This table holds calculated distance to the site's neighbours, substitution energy and change in volume per atom for 9 point defects in crystals that contain arsenic. I ran the calculations in the unnamed code at the r2SCAN+D3(BJ)-ATM level.

| crystal | crystal structure | defect | mean distance to neighbours (Å) | substitution energy (eV) | change in volume (%) |
|---|---|---|---|---|---|
| GaAs | zinc blende | P-doped, cell of 32 atoms | 2.5177 | 2.9 | 0.954 |
| Sb2AsS2 | C2/m | C-doped, cell of 30 atoms | 2.0713 | 3.2 | −1.809 |
| CuGe2As3 | Cc | Si-doped, cell of 36 atoms | 2.3892 | −0.1 | −0.471 |
| TaAs | I4_1md | W-doped, cell of 36 atoms | 2.5840 | 1.5 | −0.478 |
| Ga4AsP3 | Amm2 | Ge-doped, cell of 32 atoms | 2.4081 | 1.9 | 0.376 |
| Sn4As3P | Pm-3m | Al-doped, cell of 32 atoms | 2.7021 | −0.3 | −1.578 |
| In6As5P | P3m1 | C-doped, cell of 48 atoms | 2.2349 | 3.4 | −2.261 |
| In6AsP5 | C222 | Mg-doped, cell of 24 atoms | 2.5308 | 0.3 | −0.558 |
| Ga3AlAs4 | P-4m2 | Ge-doped, +1% biaxial strain in the (001) plane, cell of 32 atoms | 2.5137 | 1.6 | 0.353 |

Of the crystals listed, P-doped GaAs has the largest change in volume per atom (0.954 %) and C-doped In6As5P the smallest change in volume per atom (−2.261 %). I see no clear relation between the distance to the site's neighbours and the change in volume per atom in this table. The change in volume per atom of P-doped GaAs is 0.954 % and that of Mg-doped In6AsP5 is −0.558 %, although the distance to the site's neighbours of the two hardly differs (2.5177 Å and 2.5308 Å). Separating out the 3 crystals that contain gallium gives a mean change in volume per atom of 0.561 % for them and −1.193 % for the rest.